### Data on crystals that contain aluminium: mean nearest-neighbour distances

For 12 crystals that contain aluminium, the mean nearest-neighbour distances given here were obtained from PET-OMAD-S calculations carried out with UPET. The mean atomic mass needs no calculation of the crystal and is obtained from the formula alone.

```
crystal	structure	mean atomic mass (u)	mean nearest-neighbour distance (Å)
TiAl2	Cmmm	34	2.7046
AlAs	Pa-3	51	2.4234
Al2RuOs	P4/mmm	86	2.5842
Ti2AlSi3	Amm2	34	2.5253
AlAg2Ir2As	P4mm	117	2.5015
HfTi3AlN3	P-6m2	49	2.1973
MgAl2Cu	Cmcm	35	2.5217
NbAl6Mo	Cmmm	44	2.6648
Li2Al3AgTe6	P31m	81	2.7422
Al2TeC	R3m	48	2.1448
AlCuAgPt	P4/mmm	98	2.6424
Al5GaSb6	P3m1	78	2.6592
```

Of all the crystals in the table, Li2Al3AgTe6 shows the largest mean nearest-neighbour distance (2.7422 Å) and Al2TeC the smallest (2.1448 Å). No consistent pattern links the mean nearest-neighbour distance to the mean atomic mass among the crystals listed.